The table lists the volume per atom, density and formation energy of 14 crystals that contain aluminium. All values were calculated with r2SCAN in the unnamed code.

```
crystal              volume per atom (Å³)  density (g/cm³)  formation energy (eV/atom)
AlGaBi2 (P3m1)                       32.2             6.64                        0.00
Al5Ga6InSb9As3 (Cm)                  27.9             4.93                       −0.30
AlGa3In2As6 (P3m1)                   24.6             5.14                       −0.43
AlIn3 (P4/mmm)                       23.8             6.47                        0.11
AlGa3P4 (P-4m2)                      20.3             3.67                       −0.58
SrAl3Ge3Pb2H3 (R3)                   19.6             5.66                       −0.11
Ta2Al5Ag (P4/mmm)                    16.2             7.72                       −0.11
NbAlMo2 (Heusler)                    15.9             8.14                       −0.05
TaAl6Cu (P4/mmm)                     15.2             5.54                       −0.12
V2Al (P4_2/mnm)                      13.8             5.18                       −0.22
ScAlN2 (I-42d)                       12.3             3.37                       −1.66
Ti3V3Al2C4 (P-3m1)                   11.7             4.72                       −0.79
Ti2Al3C4 (P6_3/mmc)                  10.7             3.86                       −0.57
BeAl2O4 (P2_1/m)                     10.3             2.93                       −3.16
```

Crystals with a higher density mostly have a higher formation energy as well. This is a tendency, not a strict rule. Against this tendency, the formation energy of Ta2Al5Ag (−0.11 eV/atom) is lower than that of AlIn3 (0.11 eV/atom), although Ta2Al5Ag has a higher density (7.72 g/cm³ against 6.47 g/cm³). Of all entries, the density of NbAlMo2 is highest (8.14 g/cm³). That of BeAl2O4 is lowest (2.93 g/cm³).